## Calculated Fermi velocity and density of states near the Fermi level for crystals of two elements

Below you'll find Fermi velocity and density of states near the Fermi level of 15 crystals of two elements, as calculated with PBE in SIESTA. Structures came from an earlier relaxation with LDA. Keep in mind that the mean atomic mass is simply worked out from the formula.

| crystal | structure | mean Fermi velocity (×10⁵ m/s) | DOS within 0.2 eV of the Fermi level (states/eV per atom) | mean atomic mass (u) |
|---|---|---|---|---|
| FeNi3 | Cu3Au type | 3.165 | 0.692 | 57.98 |
| MnNi | R-3m | 2.880 | 1.591 | 56.82 |
| VMn | CsCl type | 5.290 | 0.340 | 52.94 |
| AlAu2 | I4/mmm | 11.869 | 0.230 | 140.31 |
| GePb | R-3m | 10.792 | 0.427 | 139.91 |
| NiCu3 | R-3m | 5.610 | 0.496 | 62.33 |
| AlRu | R-3m | 4.440 | 0.692 | 64.03 |
| AlRu | CsCl type | 5.673 | 0.771 | 64.03 |
| CrP | NiAs type | 3.670 | 0.580 | 41.48 |
| WN | WC type | 7.484 | 0.474 | 98.92 |
| CuSn | NiAs type | 11.895 | 0.316 | 91.13 |
| Ge3C | P3m1 | 4.777 | 0.173 | 57.48 |
| NiRu | C2/m | 3.366 | 1.132 | 79.88 |
| CuPt | R-3m | 6.554 | 0.506 | 129.31 |
| TaRe | Cmmm | 7.102 | 0.505 | 183.58 |

MnNi has the highest density of states near the Fermi level here (1.591 states/eV per atom), and Ge3C the lowest (0.173 states/eV per atom). By and large, the Fermi velocity is lower for crystals whose density of states near the Fermi level is higher.

Compare WN with Ge3C: WN has the higher density of states near the Fermi level, 0.474 states/eV per atom against 0.173 states/eV per atom, while its Fermi velocity of 7.484 ×10⁵ m/s is higher than the 4.777 ×10⁵ m/s of Ge3C. The same thing happens with TaRe and VMn. Although TaRe has a higher density of states near the Fermi level (0.505 states/eV per atom vs. 0.340 states/eV per atom), its Fermi velocity is higher, with 7.102 ×10⁵ m/s for TaRe against 5.290 ×10⁵ m/s for VMn. Splitting the table, the 4 crystals that contain nickel average 0.978 states/eV per atom in density of states near the Fermi level, and the others 0.456 states/eV per atom.